### Point defects in crystals that contain carbon compared by defect formation energy, outward shift of the neighbours and maximum shift of a host atom

The table lists the defect formation energy, outward shift of the neighbours and maximum shift of a host atom of 16 point defects in crystals that contain carbon, which we calculate with PET-OMat-S in UPET.

| crystal | crystal structure | defect | defect formation energy (eV) | mean outward shift of neighbours (Å) | max. shift of a host atom (Å) |
|---|---|---|---|---|---|
| NbC | zinc blende | C vacancy, cell of 31 atoms | 1.14 | −0.122 | 0.12 |
| CrAlMoC | P6_3mc | Cr vacancy, cell of 31 atoms | 1.53 | −0.049 | 0.06 |
| Hf3TiC4 | Pmmm | Ti-on-Hf antisite (site 2 of 2), cell of 32 atoms | 0.45 | −0.038 | 0.04 |
| Ca2Si3C | R32 | Ca vacancy (next to 4 C, 6 Ca and 10 Si), cell of 23 atoms | 1.28 | −0.023 | 0.19 |
| La2CCl | R-3m | Cl vacancy, cell of 27 atoms | 4.34 | −0.010 | 0.03 |
| Nb2SnC | P6_3/mmc | Nb-on-Sn antisite, cell of 32 atoms | 0.83 | −0.005 | 0.02 |
| Ti2Mo2CN | I-4m2 | Mo vacancy, cell of 29 atoms | 2.31 | 0.013 | 0.09 |
| Nb2C | CdI2 type | Nb vacancy, −1% biaxial strain in the (0001) plane, cell of 26 atoms | 4.13 | 0.029 | 0.05 |
| NbW2CN2 | P-6m2 | W vacancy, cell of 23 atoms | 2.63 | 0.070 | 0.09 |
| Al3InC3 | P-6m2 | C vacancy (5-fold site), cell of 27 atoms | 1.02 | 0.085 | 0.22 |
| Ti2CO | R-3m | Ti vacancy, cell of 27 atoms | 3.40 | 0.085 | 0.13 |
| LaB4C2 | P4/mmm | B-on-C antisite, cell of 28 atoms | −2.25 | 0.092 | 0.11 |
| GeC | P-6m2 | Ge vacancy, cell of 35 atoms | 3.46 | 0.236 | 0.24 |
| Si5PbC6 | P3m1 | Pb-on-Si antisite (site 5 of 5), cell of 36 atoms | 3.94 | 0.282 | 0.37 |
| Si7C | Cm | Si-on-C antisite, −0.75% biaxial strain in the (001) plane, cell of 32 atoms | −0.80 | 0.328 | 0.34 |
| Nb2Si3C5 | Imm2 | Si vacancy (site 2 of 2), cell of 29 atoms | 2.20 | 0.334 | 0.39 |

The Si vacancy in Nb2Si3C5 has the largest outward shift of the neighbours in the table (0.334 Å), and the C vacancy in NbC has the smallest outward shift of the neighbours (−0.122 Å). A larger outward shift of the neighbours largely goes together with a larger maximum shift of a host atom, though not for every pair of crystals. Compared with the C vacancy in NbC, the Nb-on-Sn antisite in Nb2SnC has a larger outward shift of the neighbours (−0.005 Å against −0.122 Å) but a smaller maximum shift of a host atom (0.02 Å against 0.12 Å), contrary to the trend. Crystals that contain silicon, 4 in number, reach a mean outward shift of the neighbours of 0.230 Å, while the others reach 0.032 Å.

We treat the defects as neutral and take the pure elements as the reservoirs for exchanged atoms.